## Computed lattice parameter a, band gap and density for a set of crystals of space group Fm-3m that contain oxygen

All entries in the table below, the lattice parameter a, band gap and density of 13 crystals of space group Fm-3m that contain oxygen, are results of calculations with r2SCAN performed in VASP.

```json
[
  {"crystal": "NaNb2BiO6", "a (Å)": 8.0125, "band gap (eV)": 0.0, "density (g/cm³)": 6.6},
  {"crystal": "K2NbSbO6", "a (Å)": 7.9918, "band gap (eV)": 2.8, "density (g/cm³)": 5.1},
  {"crystal": "Sr2GaOsO6", "a (Å)": 7.8523, "band gap (eV)": 0.7, "density (g/cm³)": 7.3},
  {"crystal": "Sr2TaSnO6", "a (Å)": 8.3085, "band gap (eV)": 0.0, "density (g/cm³)": 6.6},
  {"crystal": "Ba2TiTaO6", "a (Å)": 8.1080, "band gap (eV)": 0.0, "density (g/cm³)": 7.5},
  {"crystal": "KScTi2O6", "a (Å)": 7.6942, "band gap (eV)": 1.5, "density (g/cm³)": 4.0},
  {"crystal": "BaNb2PbO6", "a (Å)": 8.1582, "band gap (eV)": 0.0, "density (g/cm³)": 7.7},
  {"crystal": "Sr2SnPbO6", "a (Å)": 8.2997, "band gap (eV)": 0.5, "density (g/cm³)": 6.9},
  {"crystal": "K2NbBiO6", "a (Å)": 8.2082, "band gap (eV)": 0.7, "density (g/cm³)": 5.7},
  {"crystal": "Sr3WO6", "a (Å)": 8.5197, "band gap (eV)": 3.2, "density (g/cm³)": 5.8},
  {"crystal": "Ba2ZnWO6", "a (Å)": 8.1381, "band gap (eV)": 3.4, "density (g/cm³)": 7.6},
  {"crystal": "Ba2LiReO6", "a (Å)": 8.1230, "band gap (eV)": 2.2, "density (g/cm³)": 7.0},
  {"crystal": "Ba2GaOsO6", "a (Å)": 8.0161, "band gap (eV)": 0.8, "density (g/cm³)": 8.1}
]
```

No clear connection between the density and the band gap emerges from these data. The density is highest for Ba2GaOsO6 (8.1 g/cm³) and lowest for KScTi2O6 (4.0 g/cm³). Ba2TiTaO6 and Ba2ZnWO6 have almost equal density, 7.5 g/cm³ and 7.6 g/cm³, yet their band gap is quite different: 0.0 eV for the first and 3.4 eV for the second.